Below are 7 films that contain aluminium with their minimum direct gap, electron affinity and ionisation energy. All values were calculated in SIESTA at the PBEsol level. The crystal structures used here come from relaxations done with r2SCAN.

<table>
<tr><th>crystal</th><th>crystal structure</th><th>film</th><th>minimum direct gap (eV)</th><th>electron affinity (eV)</th><th>ionisation energy (eV)</th></tr>
<tr><td>Al2Ga3SbAs3N3(10-10)</td><td>P31m</td><td>10.3 Å</td><td>0.56</td><td>4.0</td><td>4.516</td></tr>
<tr><td>AlBSbN(11-20)</td><td>P3m1</td><td>3.4 Å</td><td>1.71</td><td>3.1</td><td>4.776</td></tr>
<tr><td>Al2Ga3Sb5(100)</td><td>Imm2</td><td>4.3 Å</td><td>1.38</td><td>3.6</td><td>4.862</td></tr>
<tr><td>Al2SbP(11-20)</td><td>P3m1</td><td>6.1 Å</td><td>0.90</td><td>4.4</td><td>4.997</td></tr>
<tr><td>AlInSbP(11-20)</td><td>R3m</td><td>6.4 Å</td><td>0.49</td><td>4.6</td><td>5.025</td></tr>
<tr><td>Al5As3P2(100)</td><td>I-4m2</td><td>5.9 Å</td><td>0.45</td><td>5.0</td><td>5.284</td></tr>
<tr><td>AlGa3InP5(11-20)</td><td>R3m</td><td>5.9 Å</td><td>0.58</td><td>4.9</td><td>5.419</td></tr>
</table>

Most crystals with a larger electron affinity have a smaller minimum direct gap, but the trend is not strict. Compare Al2SbP(11-20) with Al2Ga3SbAs3N3(10-10): Al2SbP(11-20) has the larger electron affinity (4.4 eV against 4.0 eV) but the larger minimum direct gap (0.90 eV against 0.56 eV). The largest minimum direct gap in the table is that of AlBSbN(11-20) (1.71 eV), the smallest that of Al5As3P2(100) (0.45 eV).